# Data set on films with (010) faces, with density of states near the Fermi level and work function

PW91 calculations in VASP gave the density of states near the Fermi level and work function listed here for 12 films with (010) faces. Before these calculations, the structures had been relaxed with PBE.

| crystal | crystal structure | film | DOS within 0.2 eV of the Fermi level (states/eV per atom) | work function (eV) |
|---|---|---|---|---|
| Ba2Sc2Si2GePb(010) | – | 8 Å, Pb at the surface | 0.79 | 3.071 |
| BaScSiGe(010) | – | 8 Å, Ge at the surface | 0.95 | 3.339 |
| In4Sn(010) | C2/m | 7.1 Å | 0.60 | 4.037 |
| Ru2SbP(010) | Pmn2_1 | 19.4 Å | 0.70 | 4.409 |
| TaNbAsP(010) | Imm2 | 5.2 Å | 0.98 | 4.504 |
| ZnGa4PtSi4(010) | – | 12 Å, Si at the surface | 0.39 | 4.541 |
| W3MoSi8(010) | Cmmm | 3.9 Å | 1.13 | 4.549 |
| W3Mo2(010) | Fmmm | 4.5 Å | 1.07 | 4.591 |
| TaWMo(010) | – | 14 Å, Mo at the surface | 0.65 | 4.606 |
| NiPdGe2(010) | P2_1/m | 3.6 Å | 0.62 | 4.655 |
| ZnGa4PtGe4(010) | – | 12 Å, Ge at the surface | 0.43 | 4.682 |
| FeCo(010) | P2_1/m | 16.0 Å | 0.98 | 4.820 |

The density of states near the Fermi level ranged from 0.39 states/eV per atom for ZnGa4PtSi4(010) to 1.13 states/eV per atom for W3MoSi8(010). Sorting by work function gave no clear order in density of states near the Fermi level.